Calculations with PBEsol in GPAW gave the density of states near the Fermi level and defect formation energy of the 19 titanium vacancies listed here.

| crystal | crystal structure | defect | DOS within 0.4 eV of the Fermi level (states/eV per atom) | defect formation energy (eV) |
|---|---|---|---|---|
| Ti2NbCo8W | Pmm2 | Ti vacancy (next to 12 Co, 2 Ti and 2 W), cell of 23 atoms | 1.448 | 3.48 |
| Ti2Ga | P6_3/mmc | Ti vacancy (11-fold site), cell of 35 atoms | 1.079 | 1.98 |
| TiVBe4 | F-43m | Ti vacancy, cell of 23 atoms | 0.815 | 3.40 |
| Ti5Ge3 | P6_3/mcm | Ti vacancy (8-fold site), cell of 31 atoms | 0.769 | 2.45 |
| TiVRuC | P-3m1 | Ti vacancy, cell of 31 atoms | 0.713 | 5.11 |
| Ti3NbAl2C2 | P3m1 | Ti vacancy (site 2 of 3), cell of 31 atoms | 0.539 | 5.98 |
| ZrTiPTe2 | – | Ti vacancy, sheet, cell of 34 atoms | 0.529 | 4.06 |
| Ti2GaAs3 | P-6m2 | Ti vacancy, cell of 23 atoms | 0.517 | 2.53 |
| TiTaNb2Si4 | Pmm2 | Ti vacancy, cell of 31 atoms | 0.485 | 2.32 |
| ZrTi3Si3Ge | Pm | Ti vacancy (site 1 of 3), cell of 31 atoms | 0.473 | 3.32 |
| TiOsP | P-62m | Ti vacancy, cell of 26 atoms | 0.459 | 2.23 |
| Ti3TaAl8 | Imm2 | Ti vacancy (site 2 of 3), cell of 23 atoms | 0.452 | 2.21 |
| ZrHf3Ti4Si8 | Pm | Ti vacancy (site 1 of 4), cell of 31 atoms | 0.439 | 3.49 |
| TiTaAl4 | Imma | Ti vacancy, cell of 23 atoms | 0.427 | 1.82 |
| Ti4BS2N | P-3m1 | Ti vacancy (6-fold site), cell of 31 atoms | 0.420 | 5.60 |
| HfTi2N3 | P-3m1 | Ti vacancy (site 3 of 3), cell of 47 atoms | 0.368 | 3.97 |
| HfTiGa4 | I-4m2 | Ti vacancy, cell of 23 atoms | 0.367 | 1.87 |
| ZrTiN2 | P-6m2 | Ti vacancy, cell of 35 atoms | 0.310 | 5.08 |
| TiVO4 | Cmmm | Ti vacancy, cell of 23 atoms | 0.046 | 8.09 |

The calculated defect formation energy was highest for the Ti vacancy in TiVO4 (8.09 eV) and lowest for the Ti vacancy in TiTaAl4 (1.82 eV). Comparing density of states near the Fermi level with defect formation energy for these crystals gave no clear tendency in either direction. The mean defect formation energy was 5.53 eV for the 3 crystals that contain vanadium, and 3.27 eV for the rest. A similar density of states near the Fermi level did not mean a similar defect formation energy: the Ti vacancy in TiTaAl4 and the Ti vacancy in Ti4BS2N had 0.427 states/eV per atom and 0.420 states/eV per atom, yet 1.82 eV and 5.60 eV.